Band gaps across crystals that contain selenium

For this table we took 14 crystals that contain selenium and ran PBE0 calculations in VASP 6.6.1 to get their band gaps. The structures we used had already been relaxed with PBEsol, a different method from the one used here. Unlike the other columns, the mean atomic mass needed no calculation, since the formula fixed it.

| crystal | band gap (eV) | mean atomic mass (u) |
|---|---|---|
| HgPbSe2 (P3m1) | 1.7 | 141 |
| Bi3SbTe3Se3 (Cm) | 0.9 | 137 |
| Ba4GeTe4Se (R3m) | 2.0 | 121 |
| CdPb3Se2S2 (R3m) | 1.5 | 120 |
| AgBiSe2 (R-3m) | 2.2 | 119 |
| CdHgSeS (P3m1) | 1.5 | 106 |
| Cd6Te3Se2S (P3m1) | 1.7 | 104 |
| Ag3AsSe3 (R3c) | 1.9 | 91 |
| ZnSe (zinc blende) | 3.2 | 72 |
| Zn7Se6S (Imm2) | 3.2 | 69 |
| Ca3GeSe4 (Pm-3m) | 2.0 | 64 |
| LiGaSe2 (I-42d) | 3.9 | 59 |
| BeCdSeS (P3m1) | 2.8 | 58 |
| Na4Mg2Se3S (Fmm2) | 4.1 | 41 |

We saw band gap run against mean atomic mass in the main, so that a higher mean atomic mass usually went with a smaller band gap. Take Ba4GeTe4Se and CdHgSeS. Ba4GeTe4Se had a higher mean atomic mass (121 u vs. 106 u) but a larger band gap (2.0 eV vs. 1.5 eV), which went against the trend. Among the 3 crystals that contain tellurium, the average band gap was 1.5 eV, against 2.5 eV among all the others. For band gap, the range ran from 0.9 eV for Bi3SbTe3Se3 up to 4.1 eV for Na4Mg2Se3S.

These calculations could not show whether every one of these crystals can actually be made. Some exist only on paper.